**Computed mean nearest-neighbour distance, formation energy and density of crystals that contain gold**

For 10 crystals that contain gold, the mean nearest-neighbour distance, formation energy and density listed in the table are results of calculations carried out with VASP 6.6.1 at the PBE level. Mean atomic masses are included for reference and follow from the formulas rather than from any calculation.

```
crystal,structure,mean nearest-neighbour distance (Å),formation energy (eV/atom),mean atomic mass (u),density (g/cm³)
Au2BC2,I4/mmm,1.77,1.123,86,9.782
Au2B3,P6_3/mmc,2.07,0.670,85,11.744
Al3GaAu2,Pmmm,2.70,-0.120,91,7.776
Au3Bi2PS6,P-3m1,2.70,0.077,103,8.346
Zn2Au3,R-3m,2.76,-0.061,144,14.178
Au3Pt,Cu3Au type,2.90,0.035,196,18.857
SrAgAu4,Cmmm,2.92,-0.438,164,12.404
Cd2AuPtPb2,F222,2.94,-0.113,172,12.104
K2AuSb,Cmcm,3.13,-0.522,99,4.686
K2AuBi,Cmcm,3.17,-0.439,121,5.434
```

Au2BC2 has the smallest mean nearest-neighbour distance in the table, 1.77 Å, whereas that of K2AuBi, 3.17 Å, is the largest. In most of these crystals a higher formation energy is matched by a smaller mean nearest-neighbour distance, although this holds as a tendency rather than a rule. A counterexample is provided by Au3Pt, whose formation energy is higher than that of Al3GaAu2 (0.035 eV/atom against -0.120 eV/atom) while its mean nearest-neighbour distance is larger (2.90 Å against 2.70 Å).